**Crystals that contain lutetium and their calculated band gap on the k-point mesh, net spin moment per atom and formation energy**

The following table gives band gap on the k-point mesh, net spin moment per atom and formation energy for 10 crystals that contain lutetium. The values were obtained from PBE+U calculations performed with VASP. A gap below 0.1 eV counts as zero.

| crystal | structure | gap on the k-point mesh (eV) | net moment per atom (μB) | formation energy (eV/atom) |
|---|---|---|---|---|
| LuMn4B3O10 | Cm | 2.9 | 0.000 | −2.691 |
| KLuCo2F8 | I422 | 3.3 | 0.500 | −3.138 |
| Sr2Lu2Mn4O11 | Cmmm | 0.1 | 0.842 | −2.750 |
| Lu2YFe3O9 | Cmc2_1 | 1.8 | 0.000 | −2.917 |
| Na3LuV2O8 | P2_1/c | 3.7 | 0.000 | −2.710 |
| Lu2Mn2BiO7 | Cmc2_1 | 0.0 | 0.000 | −2.729 |
| Eu2LuTaO6 | Fm-3m | 2.2 | 1.400 | −3.581 |
| Lu4Mn3O12 | I4/mmm | 0.0 | 0.475 | −2.824 |
| Lu2VNiO6 | P2_1/c | 1.6 | 0.300 | −3.067 |
| EuLuWC2 | Pnma | 0.0 | 0.000 | −0.028 |

In general, the net spin moment per atom is smaller where the formation energy is higher, although the trend is not strict. The tendency does not hold for Sr2Lu2Mn4O11 compared with Lu2VNiO6. Although the formation energy of Sr2Lu2Mn4O11 is higher, −2.750 eV/atom as opposed to −3.067 eV/atom, its net spin moment per atom of 0.842 μB is larger than the 0.300 μB of Lu2VNiO6. With formation energy values of −2.750 eV/atom and −2.710 eV/atom, Sr2Lu2Mn4O11 and Na3LuV2O8 are close in this respect. Their net spin moment per atom, however, is 0.842 μB and 0.000 μB respectively. Not all of the crystals considered here are necessarily obtainable, as calculations of this kind cannot show this. Some exist only as computed structures.